Results for point defects in crystals that contain selenium: maximum shift of a host atom, gap between filled and empty levels and outward shift of the neighbours

Here we collect maximum shift of a host atom, gap between filled and empty levels and outward shift of the neighbours of 8 point defects in crystals that contain selenium, each value calculated with PBE+D3(BJ) using VASP.

```
crystal      crystal structure                                             defect  max. shift of a host atom (Å)  gap between filled and empty levels (eV)  mean outward shift of neighbours (Å)
W2Se3S                    P3m1                 Se-on-S antisite, cell of 24 atoms                           0.03                                      0.81                                 0.027
Sn3SeS5                   P3m1   Se-on-S antisite (site 1 of 5), cell of 36 atoms                           0.04                                      0.76                                 0.024
TiSnSe2S2                 P3m1  S-on-Se antisite (next to 3 Ti), cell of 24 atoms                           0.04                                      0.07                                −0.036
WMo3Se8                  P-6m2  Se-on-Mo antisite (site 2 of 2), cell of 36 atoms                           0.19                                      0.00                                 0.141
Ga3InSe3S                 P3m1                Ga-on-In antisite, cell of 32 atoms                           0.20                                      0.73                                −0.139
Sb2SeSI2                Pmn2_1   Sb-on-I antisite (site 2 of 2), cell of 24 atoms                           0.50                                      0.56                                −0.094
BiSb3Te3Se3                R3m         Se vacancy (site 3 of 3), cell of 29 atoms                           0.54                                      0.11                                −0.180
TiSn2Se6                 P-3m1                       Ti vacancy, cell of 35 atoms                           0.64                                      0.00                                −0.082
```

The Se-on-Mo antisite in WMo3Se8 has the largest outward shift of the neighbours in the table, at 0.141 Å, and the Se vacancy in BiSb3Te3Se3 the smallest, at −0.180 Å. We see a general tendency for a larger outward shift of the neighbours to go with a smaller maximum shift of a host atom. Not every pair follows the pattern. For the Ti vacancy in TiSn2Se6 and the Ga-on-In antisite in Ga3InSe3S, the outward shifts of the neighbours are −0.082 Å and −0.139 Å, so the Ti vacancy in TiSn2Se6 has the larger outward shift of the neighbours, yet the maximum shifts of a host atom are 0.64 Å and 0.20 Å, and the maximum shift of a host atom of the Ti vacancy in TiSn2Se6 is the larger one.